# Films with (001) faces that contain germanium: calculated surface energy and work function

For 11 films with (001) faces that contain germanium, the surface energy and work function were calculated with PBE in VASP 6.6.1. The results are given in the following table.

\begin{tabular}{lrrrr}
\hline
crystal & crystal structure & film & surface energy (J/m²) & work function (eV) \\
\hline
Ge3Sn4(001) & C2/m & 12.3 Å & 0.281 & 4.1 \\
MnGaGe(001) & P4/nmm & 17.6 Å & 1.038 & 4.7 \\
PtGe(001) & Pnma & 12.3 Å & 1.075 & 4.6 \\
Ni2SiGe(001) & P2\_1/m & 17.3 Å & 1.330 & 4.4 \\
NiGe(001) & Pnma & 11.7 Å & 1.373 & 4.4 \\
V2WGe6(001) & C222 & 6.6 Å & 1.429 & 4.4 \\
RhGe(001) & Pnma & 6.5 Å & 1.434 & 4.6 \\
Ni2Ge(001) & Pnma & 3.6 Å & 1.452 & 4.5 \\
W2MoSi4Ge2(001) & C2 & 6.7 Å & 1.613 & 4.4 \\
WGe(001) & P2\_13 & 12.5 Å & 1.692 & 4.3 \\
Ta2NbGe6(001) & C222 & 20.4 Å & 1.717 & 4.4 \\
\hline
\end{tabular}

Comparing work function with surface energy across the table does not reveal a consistent trend.